Data for point defects in crystals that contain titanium: calculated distance to the site's neighbours, gap between filled and empty levels, substitution energy and change in volume per atom

The following data cover 8 point defects in crystals that contain titanium. For each, the table gives the distance to the site's neighbours, gap between filled and empty levels, substitution energy and change in volume per atom, calculated with PBEsol in Quantum ESPRESSO.

```
crystal    crystal structure                      defect  mean distance to neighbours (Å)  gap between filled and empty levels (eV)  substitution energy (eV)  change in volume (%)
TiO2                      C2   N-doped, cell of 24 atoms                             1.89                                     0.429                      5.43                   1.6
SrTiO3      cubic perovskite  Zr-doped, cell of 35 atoms                             2.05                                     2.010                     −0.19                   2.7
HfTiO4                  C2/m  Zr-doped, cell of 36 atoms                             2.07                                     2.753                      0.43                   0.2
TiSi2C3                 P3m1  Hf-doped, cell of 48 atoms                             2.10                                     1.080                      0.46                   1.1
Ba2HfTiO6              Fm-3m  In-doped, cell of 40 atoms                             2.10                                     0.000                      6.95                   2.5
Sr2ZrTiO6               I4/m   P-doped, cell of 40 atoms                             2.40                                     0.501                      7.55                   4.2
Mg2TiO4                 Imma   P-doped, cell of 28 atoms                             2.42                                     0.000                      7.56                   5.0
BaSrTi2O6               Pmm2  As-doped, cell of 30 atoms                             2.46                                     0.000                      7.98                   9.1
```

Broadly, the gap between filled and empty levels moves against the substitution energy: a higher substitution energy mostly goes with a smaller gap between filled and empty levels. One exception is Zr-doped HfTiO4. Its substitution energy is higher than that of Zr-doped SrTiO3 (0.43 eV against −0.19 eV), yet its gap between filled and empty levels is larger (2.753 eV against 2.010 eV).

The defects are treated as neutral, and the pure elements serve as the source and sink of the exchanged atoms.